### Survey of crystals that contain barium: density of states near the Fermi level and maximum atomic spin moment

Calculations with vdW-DF-cx in SIESTA 5.4.2 give the density of states near the Fermi level and maximum atomic spin moment of the 7 crystals that contain barium listed below. All calculations start from structures that had been relaxed with PBE. Unlike the other columns, the mean atomic mass comes from the chemical formula, not from the calculations.

```
crystal    structure  mean atomic mass (u)  DOS within 0.2 eV of the Fermi level (states/eV per atom)  max. spin moment of an atom (μB)
BaMnSb2       I4/mmm                   109                                                        0.8                               3.9
BaMnGe        P4/nmm                    88                                                        0.5                               3.6
BaFeSbF       P4/nmm                    83                                                        0.8                               2.4
Ba2TaFeO6     P4/mmm                    61                                                        0.2                               3.5
BaVS3       P6_3/mmc                    57                                                        0.7                               0.8
Ba2VRuO6      P4/mmm                    52                                                        0.4                               0.9
BaHfTi2O6        R32                    51                                                        0.4                               0.7
```

BaMnSb2 has the largest maximum atomic spin moment in the table, 3.9 μB, and BaHfTi2O6 has the smallest, at 0.7 μB. There is a tendency for the maximum atomic spin moment to be larger in crystals whose mean atomic mass is higher. Compare BaFeSbF with Ba2TaFeO6: a higher mean atomic mass for BaFeSbF (83 u against 61 u) comes with a smaller maximum atomic spin moment (2.4 μB against 3.5 μB).